## Computed birefringence, mean nearest-neighbour distance and maximum zone-centre phonon frequency without LO shift across crystals that contain calcium

For 13 crystals that contain calcium, the birefringence, mean nearest-neighbour distance and maximum zone-centre phonon frequency without LO shift were calculated with r2SCAN using the unnamed plane-wave code, and the table gives the results.

| crystal | structure | birefringence, extraordinary less ordinary index | mean nearest-neighbour distance (Å) | max. phonon at Γ, no LO shift (cm⁻¹) |
|---|---|---|---|---|
| CaSiF6 | Fm-3m | 0.0000 | 1.7594 | 717 |
| CaTiF6 | Fm-3m | 0.0000 | 1.9175 | 655 |
| Ca3Ta2O8 | R-3m | 0.0386 | 1.9456 | 923 |
| CaTi2PbO6 | P4mm | -0.1459 | 1.9847 | 857 |
| CaSnF6 | Fm-3m | 0.0000 | 2.0030 | 630 |
| CaZrF6 | Fm-3m | 0.0000 | 2.0443 | 629 |
| Ba3CaNb2O9 | P-3m1 | -0.0449 | 2.1788 | 818 |
| CaF2 | P-62m | -0.0144 | 2.3392 | 434 |
| Ca3PbF8 | Pm-3m | 0.0000 | 2.3933 | 397 |
| CaS | rock salt | 0.0000 | 2.8479 | 229 |
| CaLa2S4 | I-42d | 0.0149 | 2.8852 | 291 |
| CaSe | rock salt | 0.0000 | 2.9672 | 180 |
| CaTe | rock salt | 0.0000 | 3.1903 | 157 |

At 923 cm⁻¹, the maximum zone-centre phonon frequency without LO shift of Ca3Ta2O8 is the highest in the set, and at 157 cm⁻¹, that of CaTe is the lowest. In most pairs, the crystal with the larger mean nearest-neighbour distance has the lower maximum zone-centre phonon frequency without LO shift.

Ca3Ta2O8 and CaSiF6 run against this tendency: Ca3Ta2O8 has the larger mean nearest-neighbour distance (1.9456 Å against 1.7594 Å), yet its maximum zone-centre phonon frequency without LO shift is higher, 923 cm⁻¹ against 717 cm⁻¹. Replacing one element by the next heavier one in its group lowers the maximum zone-centre phonon frequency without LO shift each time: CaS 229 cm⁻¹, CaSe 180 cm⁻¹, CaTe 157 cm⁻¹. For the rest of the table the mean maximum zone-centre phonon frequency without LO shift is 432 cm⁻¹, compared with 866 cm⁻¹ for the 3 crystals that contain oxygen.